Volume per atom and minimum direct gap of crystals that contain cadmium

Calculated values of volume per atom and minimum direct gap are given for 13 crystals that contain cadmium. The calculations used PBE in GPAW 26.7.0.

| crystal | structure | volume per atom (Å³) | minimum direct gap (eV) |
|---|---|---|---|
| Be2CdHgSe4 | P3m1 | 23.30 | 0.653 |
| K4CdAs2 | R-3m | 39.48 | 0.701 |
| ZnCdTeSe | I2_12_12_1 | 29.34 | 0.718 |
| CdZnS2 | P6_3mc | 22.93 | 1.276 |
| CdPbTe2 | P-4m2 | 42.10 | 1.210 |
| Cd6Se5S | P3m1 | 28.95 | 0.572 |
| Ba3Nb2CdO9 | P-3m1 | 14.89 | 3.144 |
| Cd2SeSO8 | Amm2 | 14.46 | 2.332 |
| Mg2CdSe3 | P-3m1 | 21.78 | 1.517 |
| ZnAl4CdO8 | F-43m | 10.37 | 3.098 |
| CdBiS2Br | C2/m | 26.03 | 1.715 |
| CaZn6CdS8 | P-42m | 22.07 | 1.862 |
| CdTiO3 | R3c | 11.72 | 2.555 |

On the whole, the volume per atom falls as the minimum direct gap rises. For CdPbTe2 and Be2CdHgSe4 the order is different: CdPbTe2 has the larger minimum direct gap (1.210 eV versus 0.653 eV), while its volume per atom (42.10 Å³) is larger than that of Be2CdHgSe4 (23.30 Å³). Values of volume per atom range from 10.37 Å³ for ZnAl4CdO8 to 42.10 Å³ for CdPbTe2.